The minimum direct gap and formation energy reported here for 18 crystals of three elements are calculated values. They were obtained with GPAW, using r2SCAN. The mean atomic mass is given for reference and is derived from the chemical formula alone.

```
crystal   structure  mean atomic mass (u)  minimum direct gap (eV)  formation energy (eV/atom)
Al3In5N8         P1                  47.9                     1.21                     -0.6132
H4BrN         P-43m                  16.3                     4.85                     -0.6061
HfSnO4       P4/mmm                  60.2                     1.57                     -2.6311
Na2PtH6       Fm-3m                  27.5                     4.73                     -0.4352
AlIn2P3          Cc                  58.3                     1.88                     -0.4997
AlCuS2        I-42d                  38.7                     2.30                     -0.9906
TiSi7C8        P3m1                  21.3                     1.40                     -0.2843
Al2BN3         P3m1                  17.8                     5.06                     -1.1986
NaNbO3       P4/mbm                  32.8                     2.44                     -2.7484
W3MoO12      P4/mmm                  52.5                     0.54                     -2.1955
CsK2Sb      Heusler                  83.2                     1.62                     -0.5712
CdAl2O4      spinel                  32.9                     3.36                     -2.6650
CuBiBr4        R-3m                  98.7                     0.84                     -0.5362
Cd3Te2Se       Imm2                 111.9                     0.98                     -0.6201
RbSe3Br         R3m                  80.5                     1.31                     -0.4878
K2PtBr6       Fm-3m                  83.6                     1.33                     -1.2841
Si6Ge5C          Cm                  45.3                     0.56                      0.1152
GeSnO4         P321                  42.6                     2.96                     -1.5223
```

Where the mean atomic mass is higher, the minimum direct gap is mostly smaller. Counter to this tendency, the minimum direct gap of CsK2Sb (1.62 eV) is larger than that of Si6Ge5C (0.56 eV), even though the mean atomic mass of CsK2Sb is higher (83.2 u vs 45.3 u). A further exception is found for K2PtBr6 and W3MoO12: K2PtBr6 has the higher mean atomic mass of the two (83.6 u against 52.5 u), yet its minimum direct gap (1.33 eV) is larger than that of W3MoO12 (0.54 eV). The minimum direct gap ranges from 0.54 eV for W3MoO12 to 5.06 eV for Al2BN3.